### Table of mean nearest-neighbour distance, minimum optical phonon frequency and maximum zone-centre phonon frequency without LO shift for crystals that contain barium

Recorded below are the mean nearest-neighbour distance, minimum optical phonon frequency and maximum zone-centre phonon frequency without LO shift of 15 crystals that contain barium. Every value was calculated with PBE using VASP.

```
crystal           structure  mean nearest-neighbour distance (Å)  min. optical phonon at Γ (cm⁻¹)  max. phonon at Γ, no LO shift (cm⁻¹)
BaZrSe3            P6_3/mmc                                2.882                            -55.4                                 287.2
BaCaSO                  R3m                                2.739                             84.5                                 312.7
BaSi2             CdI2 type                                2.734                            135.9                                 390.3
BaSrO2                 R-3m                                2.679                             74.5                                 388.7
BaCaO2               P4/mmm                                2.647                           -207.5                                 351.4
BaCu2PCl               I4mm                                2.634                             10.3                                 393.6
BaO                P6_3/mmc                                2.627                             76.2                                 240.8
BaCuF3     cubic perovskite                                2.317                           -105.9                                 344.1
BaHf2PbO6            P4/mmm                                2.256                            -70.2                                 729.9
BaCaZr2O6            P4/mmm                                2.250                           -141.1                                 763.9
BaSrHf2O6            P4/mmm                                2.248                             40.8                                 750.5
BaCaZr2O6              Cmmm                                2.221                           -122.8                                 737.4
Ba2TaAlO6            P4/mmm                                2.153                             96.3                                 666.1
BaSrTi2O6              I4mm                                2.081                            -97.4                                 767.6
BaNbAsO6               P312                                1.986                             38.6                                 708.5
```

No crystal in the table exceeds BaZrSe3 in mean nearest-neighbour distance (2.882 Å), and none falls below BaNbAsO6 (1.986 Å). On the whole, the maximum zone-centre phonon frequency without LO shift is lower where the mean nearest-neighbour distance is larger. The tendency fails for BaSi2 relative to BaO: the mean nearest-neighbour distance is larger for BaSi2 (2.734 Å, as against 2.627 Å), whereas the maximum zone-centre phonon frequency without LO shift is higher (390.3 cm⁻¹, as against 240.8 cm⁻¹). By convention, imaginary phonon frequencies are entered in the table as negative numbers, and their presence shows that the structure is not stable as modelled.